**Calculated minimum optical phonon frequency, elastic constant C44 and minimum direct gap for crystals of space group R3m**

For 9 crystals of space group R3m, minimum optical phonon frequency, elastic constant C44 and minimum direct gap were calculated with rev-vdW-DF2 in VASP and are given in the table.

```
crystal  min. optical phonon at Γ (cm⁻¹)  C44 (GPa)  minimum direct gap (eV)
Ga2TeSe                             48.9          9                    0.294
Al2TeSe                             55.0          8                    1.166
GaInSe2                             43.4         10                    0.202
BiSbS3                              47.5         21                    0.415
GeSnTeS                             65.0         32                    0.358
AlBAsN                             154.4         72                    0.626
AgPO3                             -129.3          1                    1.500
ZnSnSeS                             32.7          4                    0.898
ScSbSe3                             55.5         19                    0.846
```

In minimum optical phonon frequency, the table spanned -129.3 cm⁻¹ (AgPO3) to 154.4 cm⁻¹ (AlBAsN). A tendency showed between elastic constant C44 and minimum optical phonon frequency: the two mostly rose together. Against this tendency, GaInSe2 had a higher elastic constant C44 than Al2TeSe (10 GPa and 8 GPa) but a lower minimum optical phonon frequency (43.4 cm⁻¹ and 55.0 cm⁻¹). In the table of phonon frequencies, a negative entry marked an imaginary frequency, which showed that the structure was not stable in this form.